Below are the energy above the bulk, band gap and effective hole mass of 7 sheets that contain sulfur, each calculated with r2SCAN+rVV10 using the unnamed code.

| crystal | form | energy above the bulk (J/m²) | band gap (eV) | hole mass (mₑ) |
|---|---|---|---|---|
| Th2SeS5 | 2 layers | 0.27 | 1.9 | 0.80 |
| SnS2 | 4 layers | 0.27 | 1.9 | 2.39 |
| Pt2Sn3S10 | 2 layers | 0.29 | 1.7 | 1.34 |
| PtSn2Se3S3 | 2 layers | 0.30 | 1.2 | 0.41 |
| W4S3O5 | 2 layers | 0.32 | 1.0 | 0.82 |
| ScGe2SbS5 | single layer | 0.36 | 0.9 | 0.47 |
| WS2 | 4 layers | 0.38 | 1.3 | 0.72 |

As a rule, the band gap is smaller where the energy above the bulk is higher, with some exceptions. I note an exception in WS2 and W4S3O5. The energy above the bulk is 0.38 J/m² for WS2 and 0.32 J/m² for W4S3O5, and the band gap is 1.3 eV and 1.0 eV, so the band gap of WS2 is larger.